## Formation energy and maximum atomic spin moment of crystals that contain fluorine

The table below lists the formation energy and maximum atomic spin moment of 9 crystals that contain fluorine, all calculated with PBEsol in ABINIT.

```
crystal    structure  formation energy (eV/atom)  max. spin moment of an atom (μB)
KLiVF6         F-43m                      -2.913                             0.937
KNaVF6         F-43m                      -2.888                             0.933
RbKVF6         F-43m                      -2.865                             0.931
Rb2CrF6        Fm-3m                      -2.739                             1.835
RbKCrF6        F-43m                      -2.730                             1.835
K2CrF6         Fm-3m                      -2.727                             1.833
LiVF3            R-3                      -2.618                             2.186
KVAgF6         F-43m                      -2.428                             0.943
NaLiFe2F6       Amm2                      -2.197                             3.611
```

On the whole, the maximum atomic spin moment follows the formation energy: where the formation energy is higher, the maximum atomic spin moment tends to be larger too. KVAgF6 and Rb2CrF6 break the pattern: KVAgF6 has the higher formation energy of the two (-2.428 eV/atom versus -2.739 eV/atom), and still its maximum atomic spin moment (0.943 μB) is smaller than that of Rb2CrF6 (1.835 μB). A further exception is found in RbKVF6 and KLiVF6, where RbKVF6 has the higher formation energy of the two (-2.865 eV/atom versus -2.913 eV/atom) while its maximum atomic spin moment (0.931 μB) is smaller than that of KLiVF6 (0.937 μB). The maximum atomic spin moment ranges from 0.931 μB for RbKVF6 up to 3.611 μB for NaLiFe2F6.